### Net spin moment per atom and electron affinity across films that contain oxygen

Below are net spin moment per atom and electron affinity of 13 films that contain oxygen, calculated with PBEsol using VASP.

```
crystal          crystal structure                    film  net moment per atom (μB)  electron affinity (eV)
Gd2SeO2(101)                I4/mmm                   3.6 Å                     2.800                    2.36
Gd2O3(0001)                      –  12 Å, O at the surface                     2.800                    2.84
LaGdO3(11-20)                    –  7 Å, La at the surface                     1.400                    1.14
CaFeSO(11-20)               P6_3mc                   5.6 Å                     1.000                    3.91
AmRbO2F2(11-20)               R-3m                   4.2 Å                     0.667                    3.30
LuCrO3(100)                   Pnma                   8.2 Å                     0.600                    3.64
La2FeS2O2(010)                C2/m                   5.8 Å                     0.476                    2.10
LiCoPO4(100)                   I-4                  11.9 Å                     0.429                    5.28
TiNiO3(0001)                   R-3                   9.0 Å                     0.400                    6.49
CoAs2O6(10-11)               P-31m                   6.1 Å                     0.333                    5.76
NiWO4(010)                    P2/c                  11.2 Å                     0.333                    6.90
Ca2Ti2MnO8(110)               C2/m                  10.4 Å                     0.231                    3.65
Zn2CuGeO4(110)                   –  8 Å, Ge at the surface                     0.125                    4.85
```

Split the table: the 3 crystals that contain gadolinium average 2.333 μB in net spin moment per atom, the others 0.459 μB. The electron affinity and the net spin moment per atom tend to move in opposite directions: larger electron affinity, smaller net spin moment per atom. CaFeSO(11-20) breaks the pattern relative to La2FeS2O2(010), with a larger electron affinity (3.91 eV vs 2.10 eV) but a larger net spin moment per atom (1.000 μB vs 0.476 μB).